Calculated band gap and ionisation energy of single layers

The table lists the band gap and ionisation energy of 12 single layers, as calculated with HSE06 in VASP 6.6.1. The calculations were performed on structures relaxed in advance with PBE+D3(BJ).

```
crystal    band gap (eV)  ionisation energy (eV)
Mg2BrCl3             6.9                    8.77
NaBH4O4              6.2                    7.33
YScCl6               5.7                    9.20
LaIO                 4.8                    7.23
PbI2                 3.3                    6.91
AgI                  3.1                    6.36
As2S3                2.9                    6.39
As                   2.2                    5.73
WMoTe2Se2            1.8                    5.24
Bi2Se2S              1.6                    6.42
TiSe2                1.4                    6.66
Sc2Te3               1.1                    5.60
```

- The band gap ranges from 1.1 eV for Sc2Te3 to 6.9 eV for Mg2BrCl3.
- Where the band gap is larger, the ionisation energy is usually higher too.
- An exception is seen for AgI and TiSe2: AgI has the larger band gap of the two (3.1 eV against 1.4 eV), yet its ionisation energy is lower (6.36 eV against 6.66 eV).
- Among the listed crystals, 3 contain selenium. Their mean band gap is 1.6 eV, compared with 4.0 eV for the rest.